Listed: band gap and formation energy of 8 crystals of space group P4/mmm, computed with r2SCAN in the unnamed code.

```
crystal    band gap (eV)  formation energy (eV/atom)
SrSc2HfO6           2.05                       -3.12
Ba2NbGaO6           0.99                       -2.90
SrSc2TiO6           0.32                       -2.77
CeSnO4              1.17                       -2.53
BaTi2PbS6           0.00                       -1.44
Al3RhIr2            0.00                       -1.08
TaRh                0.00                       -0.50
TaAu                0.00                       -0.04
```

The 4 crystals that contain oxygen have a mean band gap of 1.13 eV, the others a mean of 0.00 eV. Where the formation energy is higher, the band gap is usually smaller. The trend is not followed by CeSnO4 and Ba2NbGaO6. The formation energy of CeSnO4 is higher (-2.53 eV/atom, against -2.90 eV/atom for Ba2NbGaO6), while the band gap of CeSnO4, at 1.17 eV, is larger than the 0.99 eV of Ba2NbGaO6.